The table below lists the ionisation energy, minimum direct gap and electron affinity I have calculated so far for 13 films that contain magnesium, using HSE06@PBE in GPAW. The starting point was a set of structures relaxed earlier with PBE.

```
crystal	crystal structure	film	ionisation energy (eV)	minimum direct gap (eV)	electron affinity (eV)
CaMgF4(010)	Cmmm	7.1 Å	10.38	8.19	2.198
CsMgCl3(11-20)	P6_3/mmc	7.5 Å	7.80	6.02	1.779
MgH2(100)	rutile	6.8 Å	6.70	4.60	2.382
Mg3ZnO4(100)	I4/mmm	8.5 Å	6.26	4.43	2.237
MgZnO2(010)	Cm	6.6 Å	7.20	3.81	3.396
MgTa2O6(001)	P4_2/mnm	4.6 Å	8.83	3.65	5.180
Mg3Se2S(11-20)	P3m1	6.2 Å	6.61	3.64	3.009
MgSiN2(11-20)	P3m1	6.2 Å	5.91	3.13	2.788
MgTe(110)	zinc blende	6.9 Å	6.17	3.13	3.113
Mg4ZnS5(100)	C2/m	21.2 Å	5.77	2.38	3.399
MgBe2Pb2S5(100)	C2/m	12.9 Å	5.84	2.31	4.408
Mg3Cd3Te2SeS3(10-10)	P31m	19.5 Å	6.40	2.24	4.154
KMgAs(100)	P4/nmm	6.9 Å	3.99	1.34	2.867
```

Broadly, a crystal with a higher ionisation energy also has a larger minimum direct gap in these results. The trend fails for MgTa2O6(001) and MgH2(100). MgTa2O6(001) leads in ionisation energy, 8.83 eV to 6.70 eV, and yet its minimum direct gap of 3.65 eV is smaller than the 4.60 eV of MgH2(100). Of the crystals in the table, CaMgF4(010) has the highest ionisation energy (10.38 eV) and KMgAs(100) the lowest ionisation energy (3.99 eV).